## Calculated ionisation energy and mean nearest-neighbour distance of films that contain silicon

We calculated the ionisation energy and mean nearest-neighbour distance of 15 films that contain silicon with r2SCAN, using VASP, and collect the results in the table below.

| crystal | crystal structure | film | ionisation energy (eV) | mean nearest-neighbour distance (Å) |
|---|---|---|---|---|
| HfSiO4(110) | I4_1/amd | 9.3 Å | 8.24 | 1.7108 |
| ZnSiO3(11-20) | R3m | 9.4 Å | 7.11 | 1.7416 |
| SiGeN2O(010) | Cc | 8.5 Å | 6.80 | 1.6775 |
| Li2SiO3(110) | Cmc2_1 | 4.6 Å | 6.79 | 1.6688 |
| LiInSi2O6(001) | C2/c | 10.1 Å | 6.24 | 1.6817 |
| TiSiO4(100) | C2/m | 8.9 Å | 6.02 | 1.7827 |
| ZnSiP2(110) | I-42d | 5.7 Å | 5.69 | 2.2249 |
| MgSiN2(010) | Pna2_1 | 16.2 Å | 5.66 | 1.7999 |
| ZnSiAsP(010) | Cc | 7.7 Å | 5.54 | 2.2937 |
| Si6GeC(010) | Cm | 9.1 Å | 5.04 | 2.1131 |
| Si3Ge2C(11-20) | P3m1 | 7.3 Å | 4.84 | 2.1254 |
| Cu2SiSeS2(010) | Imm2 | 11.0 Å | 4.64 | 2.1797 |
| NbSiC2(11-20) | R3m | 6.4 Å | 4.17 | 1.8863 |
| Mg2Si(110) | antifluorite | 6.7 Å | 4.13 | 2.6953 |
| HfSi2C3(110) | Cmc2_1 | 14.9 Å | 3.79 | 1.9021 |

In general, the ionisation energy decreases as the mean nearest-neighbour distance increases, so that a larger mean nearest-neighbour distance mostly goes with a lower ionisation energy. Comparing ZnSiP2(110) and NbSiC2(11-20) shows a deviation from this behaviour, since ZnSiP2(110) combines a larger mean nearest-neighbour distance (2.2249 Å against 1.8863 Å) with an ionisation energy that is higher (5.69 eV against 4.17 eV). Although the mean nearest-neighbour distance is almost identical for HfSiO4(110) (1.7108 Å) and LiInSi2O6(001) (1.6817 Å), the ionisation energy differs markedly, at 8.24 eV and 6.24 eV, respectively. Of all entries, the mean nearest-neighbour distance is largest for Mg2Si(110), at 2.6953 Å, and smallest for Li2SiO3(110), at 1.6688 Å.